# Films with (001) faces: mean nearest-neighbour distance and surface energy

The table lists the mean nearest-neighbour distance and surface energy of 20 films with (001) faces, calculated with EAM in LAMMPS 22 Jul 2025.

| crystal | crystal structure | film | mean nearest-neighbour distance (Å) | surface energy (J/m²) |
|---|---|---|---|---|
| Zr(001) | fcc | 9.1 Å | 3.210 | 1.372 |
| Ti2Ag(001) | I4/mmm | 18.1 Å | 2.913 | 1.650 |
| Ta(001) | bcc | 5.0 Å | 2.831 | 2.031 |
| AlAg(001) | I4_1/amd | 10.5 Å | 2.814 | 0.996 |
| AgAu4(001) | C2/m | 6.1 Å | 2.753 | 1.296 |
| TiMo2(001) | Fmmm | 13.1 Å | 2.738 | 2.294 |
| WMo2(001) | Fmmm | 20.2 Å | 2.726 | 2.060 |
| Ru(001) | fcc | 21.0 Å | 2.716 | 2.865 |
| WMo(001) | P2_1/m | 10.4 Å | 2.693 | 2.491 |
| Al4Cu(001) | Immm | 7.0 Å | 2.664 | 1.024 |
| Al5Cu(001) | P2/m | 6.7 Å | 2.664 | 0.926 |
| Cu3Au2(001) | C2/m | 16.7 Å | 2.568 | 1.495 |
| TaNi2(001) | I4/mmm | 7.8 Å | 2.559 | 1.686 |
| FeMo2(001) | Fmmm | 6.4 Å | 2.557 | 2.413 |
| FeCo2(001) | Cmcm | 6.1 Å | 2.485 | 1.788 |
| FeCo4Ni4(001) | I4/mmm | 5.2 Å | 2.483 | 1.942 |
| Co(001) | fcc | 8.8 Å | 2.460 | 2.423 |
| FeCo(001) | Imma | 15.9 Å | 2.439 | 1.767 |
| AlNi(001) | P2_13 | 11.6 Å | 2.400 | 1.820 |
| Al4Ni3(001) | C2/m | 13.6 Å | 2.393 | 1.644 |

The surface energy showed no clear dependence on mean nearest-neighbour distance across the table.